### Films that contain cadmium: electron affinity and band gap

I computed electron affinity and band gap for 6 films that contain cadmium with PBE, using SIESTA 5.4.2. The results are in the table. All structures had been relaxed with LDA first.

```
crystal           crystal structure    film  electron affinity (eV)  band gap (eV)
MgCdTe2(11-20)                 P3m1   9.1 Å                    3.21           2.40
Zn2CdHg2Te5(010)                 Cm   6.6 Å                    3.28           1.65
ZnCdSe2(11-20)                 P3m1   6.1 Å                    3.55           2.32
ScInCdO4(11-20)                 R3m   6.8 Å                    3.61           1.74
CdSnO3(0001)                    R-3  14.8 Å                    4.54           1.63
CdO(10-10)                 wurtzite  12.4 Å                    5.15           0.30
```

Crystals with a larger electron affinity mostly have a smaller band gap. One exception: ZnCdSe2(11-20) has a larger electron affinity than Zn2CdHg2Te5(010), 3.55 eV against 3.28 eV, but its band gap is larger, 2.32 eV against 1.65 eV. Crystals that contain oxygen (3 of them) show a mean electron affinity of 4.43 eV. The others show 3.35 eV.